The 6 films that contain sodium in the table come with their density of states near the Fermi level and work function. These are PBE results from CP2K 2026.2. The geometries come from an earlier relaxation with PBEsol.

| crystal | crystal structure | film | DOS within 0.2 eV of the Fermi level (states/eV per atom) | work function (eV) |
|---|---|---|---|---|
| NaPd3(100) | I4/mmm | 3.9 Å | 1.03 | 3.4 |
| NaYBi(100) | I4/mmm | 9.6 Å | 0.79 | 3.3 |
| NaCa2MgSi2(010) | – | 9 Å, Na at the surface | 0.59 | 3.0 |
| Na2LiTe3(100) | Cmcm | 21.1 Å | 0.38 | 3.7 |
| NaHfGa8(010) | C2/m | 9.0 Å | 0.38 | 3.8 |
| NaMoO2(11-20) | R-3m | 7.1 Å | 0.23 | 2.3 |

Knowing the work function tells little about the density of states near the Fermi level here. NaPd3(100) has the highest density of states near the Fermi level here (1.03 states/eV per atom). NaMoO2(11-20) has the lowest (0.23 states/eV per atom).